Calculated lattice parameter a, elastic constant C12 and shear modulus for crystals of the CsCl type

This entry holds the lattice parameter a, elastic constant C12 and shear modulus of 13 crystals of the CsCl type, as calculated with PBE in Quantum ESPRESSO 7.5.

| crystal | a (Å) | C12 (GPa) | shear modulus (GPa) |
|---|---|---|---|
| SrHg | 4.00 | 19.2 | 15.1 |
| NaPb | 3.87 | 22.2 | 8.2 |
| LiIn | 3.40 | 27.1 | 19.0 |
| LaHg | 3.91 | 44.8 | 15.8 |
| YHg | 3.73 | 53.9 | 27.1 |
| YAu | 3.60 | 64.6 | 32.7 |
| MgRh | 3.12 | 90.0 | 58.2 |
| LiPt | 2.95 | 91.4 | 47.3 |
| ZnAg | 3.18 | 93.2 | 21.5 |
| MoSb | 3.32 | 101.5 | 85.8 |
| TiZn | 3.14 | 103.5 | 46.5 |
| ZnCu | 2.96 | 114.9 | 33.0 |
| FeRh | 3.01 | 163.6 | 78.6 |

- SrHg has the largest lattice parameter a here, at 4.00 Å, and LiPt the smallest, at 2.95 Å.
- Broadly, a higher elastic constant C12 comes with a smaller lattice parameter a in this table, although the pattern is not strict.
- The tendency does not hold for MoSb and MgRh. Although MoSb has the higher elastic constant C12, 101.5 GPa compared with 90.0 GPa, its lattice parameter a of 3.32 Å is larger than the 3.12 Å of MgRh.
- TiZn and LiPt form another exception: TiZn has the higher elastic constant C12 (103.5 GPa against 91.4 GPa), yet its lattice parameter a, 3.14 Å, is larger than the 2.95 Å of LiPt.
- Taking the 3 crystals that contain mercury separately, their mean lattice parameter a comes to 3.88 Å, while the others average 3.25 Å.